The table lists 14 crystals that contain calcium with their formation energy, density and volume per atom. All values were calculated with MACE-MPA-0 in MACE.

| crystal | formation energy (eV/atom) | density (g/cm³) | volume per atom (Å³) |
|---|---|---|---|
| CaSi2 (I4/mmm) | 0.05 | 2.22 | 23.95 |
| CaAgAs (P6_3/mmc) | -0.74 | 5.44 | 22.70 |
| CaPd2Si2 (I4/mmm) | -0.80 | 5.80 | 17.71 |
| SrCaTe2 (P4/mmm) | -1.71 | 4.48 | 35.50 |
| CaZrS3 (Pnma) | -1.73 | 3.41 | 22.18 |
| CaRuO3 (cubic perovskite) | -1.80 | 5.15 | 12.19 |
| CaZn3O4 (R3m) | -1.84 | 4.52 | 13.77 |
| BaCaSb4O12 (P-31m) | -2.09 | 5.22 | 15.13 |
| BaCaSn2O6 (Imm2) | -2.33 | 6.12 | 13.87 |
| BaCaLuAsO6 (F-43m) | -2.73 | 6.61 | 13.14 |
| CaZrHfPbO6 (F-43m) | -2.97 | 7.08 | 14.38 |
| CaLa2NbO6 (P2_1/c) | -3.24 | 5.83 | 14.44 |
| BaCaScTaO6 (F-43m) | -3.28 | 6.01 | 13.80 |
| SrCaTi2O6 (Cmcm) | -3.28 | 4.47 | 11.87 |

SrCaTe2 and CaZrS3 have nearly the same formation energy: -1.71 eV/atom and -1.73 eV/atom. Their volume per atom differs clearly, 35.50 Å³ against 22.18 Å³. In most cases, a crystal with a higher formation energy also has a larger volume per atom. This is a tendency, not a law. Among the departures from this tendency is CaRuO3. Its formation energy of -1.80 eV/atom exceeds the -3.24 eV/atom of CaLa2NbO6, whereas its volume per atom (12.19 Å³) is smaller than the 14.44 Å³ found for CaLa2NbO6.